# Table of density and mean nearest-neighbour distance for crystals of space group C2/m

Using UPET 0.3.1 and PET-OMAD-S, the density and mean nearest-neighbour distance were calculated for 9 crystals of space group C2/m, as listed in the table below. Calculations of this kind do not show whether all of these crystals can actually be made, and some of them exist only on paper.

```json
[
  {"crystal": "In4Au", "density (g/cm³)": 9.1, "mean nearest-neighbour distance (Å)": 2.943},
  {"crystal": "TiMo3C4", "density (g/cm³)": 7.9, "mean nearest-neighbour distance (Å)": 2.138},
  {"crystal": "Ti2Nb5", "density (g/cm³)": 7.7, "mean nearest-neighbour distance (Å)": 2.771},
  {"crystal": "Y6AlInN8", "density (g/cm³)": 6.1, "mean nearest-neighbour distance (Å)": 2.322},
  {"crystal": "Al2Ga2SnO8", "density (g/cm³)": 5.1, "mean nearest-neighbour distance (Å)": 1.871},
  {"crystal": "Si3GeO8", "density (g/cm³)": 4.8, "mean nearest-neighbour distance (Å)": 1.778},
  {"crystal": "Na2MgSnSe4", "density (g/cm³)": 4.5, "mean nearest-neighbour distance (Å)": 2.755},
  {"crystal": "Rb2MoO4", "density (g/cm³)": 3.9, "mean nearest-neighbour distance (Å)": 2.073},
  {"crystal": "VPO5", "density (g/cm³)": 3.2, "mean nearest-neighbour distance (Å)": 1.551}
]
```

As a rule, the mean nearest-neighbour distance and the density go up together here, though not in every case. It does not hold for Na2MgSnSe4 and TiMo3C4. Here the crystal with the larger mean nearest-neighbour distance, Na2MgSnSe4 (2.755 Å against 2.138 Å), is also the one whose density is lower (4.5 g/cm³ against 7.9 g/cm³). Take Ti2Nb5 and Na2MgSnSe4: their mean nearest-neighbour distance hardly differs (2.771 Å versus 2.755 Å), yet their density is 7.7 g/cm³ and 4.5 g/cm³. Averaged over the 4 crystals that contain oxygen, the density is 4.2 g/cm³. For the rest it is 7.1 g/cm³. The density ranges from 3.2 g/cm³ for VPO5 up to 9.1 g/cm³ for In4Au.